Crystals of space group P4_2/mnm that contain arsenic: formation energy and lattice parameter c

Below are the formation energy and lattice parameter c of 7 crystals of space group P4_2/mnm that contain arsenic. They were calculated with PBE. The program was VASP 6.6.1. The mean atomic mass is fixed by the composition. It was not calculated.

| crystal | formation energy (eV/atom) | c (Å) | mean atomic mass (u) |
|---|---|---|---|
| ZrFe4As2 | -0.40 | 3.86 | 66.35 |
| TmFe4As2 | -0.43 | 3.83 | 77.45 |
| YFe4As2 | -0.43 | 3.83 | 66.02 |
| LuNi4As2 | -0.61 | 3.77 | 79.94 |
| LaNi4As2 | -0.58 | 3.80 | 74.79 |
| YNi4As2 | -0.63 | 3.78 | 67.65 |
| HfFe4As2 | -0.34 | 3.86 | 78.82 |

- Where the formation energy is higher, the lattice parameter c is usually larger too.
- LuNi4As2 and YNi4As2 form an exception. LuNi4As2 has the higher formation energy of the two, with -0.61 eV/atom against -0.63 eV/atom. Its lattice parameter c, however, is smaller, with 3.77 Å against 3.78 Å.
- Consider the 3 crystals that contain nickel. Their lattice parameter c has a mean of 3.78 Å. The other crystals have a mean lattice parameter c of 3.84 Å.